## Table of band gaps for crystals of space group R3 that contain oxygen

This table covers 14 crystals of space group R3 that contain oxygen. Its columns hold the band gaps, which we obtain from GLLB-SC calculations in GPAW 26.7.0. The structures come from an earlier relaxation with PBE. The mean atomic mass does not come from the calculations. It follows from the formula.

| crystal | band gap (eV) | mean atomic mass (u) |
|---|---|---|
| ZnCdSn2O6 | 2.86 | 51 |
| KLiTa2O6 | 4.97 | 50 |
| AlIn3O6 | 3.53 | 47 |
| ScAl2BiO6 | 5.17 | 40 |
| Na2TiWO6 | 4.11 | 37 |
| Li2TaAsO6 | 4.78 | 37 |
| Li2TaVO6 | 3.89 | 34 |
| AlGa3O6 | 5.26 | 33 |
| MgTi2CdO6 | 5.31 | 33 |
| NaLiNb2O6 | 5.62 | 31 |
| ScAlGa2O6 | 6.46 | 31 |
| AlGaO3 | 6.22 | 29 |
| MgTi2ZnO6 | 5.41 | 28 |
| Al3GaO6 | 7.30 | 25 |

Of all entries, Al3GaO6 shows the largest band gap (7.30 eV), while ZnCdSn2O6 shows the smallest band gap (2.86 eV). On the whole, the crystals with the higher mean atomic mass have the smaller band gap.

Compare KLiTa2O6 and Li2TaVO6. The mean atomic mass of KLiTa2O6 is higher, 50 u against 34 u, but its band gap is larger: 4.97 eV against 3.89 eV. The mean band gap comes to 6.31 eV for the 4 crystals that contain gallium, against 4.57 eV for the rest. With a mean atomic mass of 51 u for ZnCdSn2O6 and 50 u for KLiTa2O6, the two are close. Their band gap is not: 2.86 eV and 4.97 eV.